I ran r2SCAN calculations in VASP for 18 crystals of three elements, and the table below gives the product of resistivity and mean free path and density that came out of them.

```
crystal  structure  resistivity × mean free path (×10⁻¹⁶ Ω m²)  density (g/cm³)
AlCu2Pt    Heusler                                         7.5            11.07
MoSiC2       P-4m2                                         7.9             5.23
CuAgSn2       P3m1                                         8.3             8.15
HfTaCu2      P-6m2                                         9.7            12.60
AgAu2Sn      P-6m2                                         9.7            11.82
TaWN2         P3m1                                        10.4            13.09
TiNbRu2     P4/mmm                                        10.8             9.44
TaSiC2       P-4m2                                        10.8             7.83
HfWC2        P-6m2                                        10.9            12.18
TiAl2Ag       P3m1                                        11.5             5.30
InCuAu2      P-6m2                                        12.2            13.53
TaAl2Ru      I-4m2                                        14.0             9.23
AlWC2         P3m1                                        15.8             7.72
NbSi2C3       P3m1                                        16.6             4.40
HfWSi         I4mm                                        21.2            12.98
TaVC          P3m1                                        22.9            10.89
MoSi2C3       P3m1                                        29.8             4.65
TiWC          P3m1                                        52.5            10.77
```

The largest product of resistivity and mean free path belongs to TiWC and the smallest product of resistivity and mean free path belongs to AlCu2Pt, with values of 52.5 ×10⁻¹⁶ Ω m² and 7.5 ×10⁻¹⁶ Ω m². Sorting the table by product of resistivity and mean free path does not bring the density into any recognisable order. The mean product of resistivity and mean free path is 24.9 ×10⁻¹⁶ Ω m² for the 3 crystals that contain titanium and 13.8 ×10⁻¹⁶ Ω m² for all the others.